Minimum direct gap and mean nearest-neighbour distance for a set of crystals of space group P-3m1

For this exercise I calculated the minimum direct gap and mean nearest-neighbour distance of 8 crystals of space group P-3m1 with PBE, running Quantum ESPRESSO, and collected the results in the table below. The mean atomic mass in the table is not a result of the calculations. It follows from the formula alone.

```json
[
  {"crystal": "Cs2RbPb3I9", "minimum direct gap (eV)": 1.47, "mean atomic mass (u)": 141.00, "mean nearest-neighbour distance (Å)": 3.4453},
  {"crystal": "GePb2Se3", "minimum direct gap (eV)": 0.26, "mean atomic mass (u)": 120.66, "mean nearest-neighbour distance (Å)": 2.9844},
  {"crystal": "CsKI2", "minimum direct gap (eV)": 3.77, "mean atomic mass (u)": 106.45, "mean nearest-neighbour distance (Å)": 3.7039},
  {"crystal": "CsNaI2", "minimum direct gap (eV)": 3.54, "mean atomic mass (u)": 102.42, "mean nearest-neighbour distance (Å)": 3.4869},
  {"crystal": "CsLiI2", "minimum direct gap (eV)": 3.51, "mean atomic mass (u)": 98.41, "mean nearest-neighbour distance (Å)": 3.3234},
  {"crystal": "SrMg2Sb2", "minimum direct gap (eV)": 1.53, "mean atomic mass (u)": 75.95, "mean nearest-neighbour distance (Å)": 2.9893},
  {"crystal": "RbAg3O2", "minimum direct gap (eV)": 1.39, "mean atomic mass (u)": 73.51, "mean nearest-neighbour distance (Å)": 2.3418},
  {"crystal": "Mg3SO2", "minimum direct gap (eV)": 0.52, "mean atomic mass (u)": 22.83, "mean nearest-neighbour distance (Å)": 2.2649}
]
```

The minimum direct gap ranges from 0.26 eV for GePb2Se3 up to 3.77 eV for CsKI2. I see a tendency for mean nearest-neighbour distance and minimum direct gap to go up together, with some exceptions. Among the exceptions I count Cs2RbPb3I9 and CsLiI2. Here the crystal with the larger mean nearest-neighbour distance, Cs2RbPb3I9 (3.4453 Å against 3.3234 Å), has the smaller minimum direct gap (1.47 eV against 3.51 eV). A similar mean nearest-neighbour distance does not guarantee a similar minimum direct gap. For Cs2RbPb3I9 I get 3.4453 Å and 1.47 eV, for CsNaI2 3.4869 Å and 3.54 eV. Among the 4 crystals that contain iodine, the minimum direct gap averages 3.07 eV. The remaining crystals average 0.93 eV.